Crystals of space group P-43m, calculated elastic constant C12 and density

Listed below are 17 crystals of space group P-43m together with their elastic constant C12 and density. All values were calculated with PBEsol using VASP.

| crystal | C12 (GPa) | density (g/cm³) |
|---|---|---|
| GaIn3N4 | 121 | 6.791 |
| Ga3InN4 | 137 | 6.401 |
| Ge5C3 | 85 | 5.795 |
| BaNa3LuSe4 | 27 | 3.950 |
| Zn3CdSe4 | 51 | 5.441 |
| Ti4PdPt3Ge4 | 137 | 9.440 |
| Be4Te3O | 58 | 5.207 |
| Zn3CdTe4 | 39 | 5.765 |
| Si3As4 | 44 | 4.302 |
| Si3Sb4 | 36 | 4.963 |
| Cd4TeSe3 | 43 | 5.694 |
| ZnCd3S4 | 58 | 4.732 |
| NaSrIn3P4 | 38 | 3.921 |
| Cu3AgBr4 | 46 | 5.474 |
| In4Sb3P | 37 | 5.527 |
| Ti4PdPt3Si4 | 143 | 8.330 |
| Ti4PdPt3Sn4 | 116 | 9.699 |

For Ti4PdPt3Sn4, a density of 9.699 g/cm³ is calculated, which is the highest in the table. The lowest density is that of NaSrIn3P4, 3.921 g/cm³. In general, the elastic constant C12 is higher where the density is higher.

An exception is found for Zn3CdTe4 and ZnCd3S4: the density of Zn3CdTe4 is higher (5.765 g/cm³ against 4.732 g/cm³), yet its elastic constant C12 is lower (39 GPa against 58 GPa). A mean density of 9.156 g/cm³ is found for the 3 crystals that contain palladium, compared with 5.283 g/cm³ for the rest.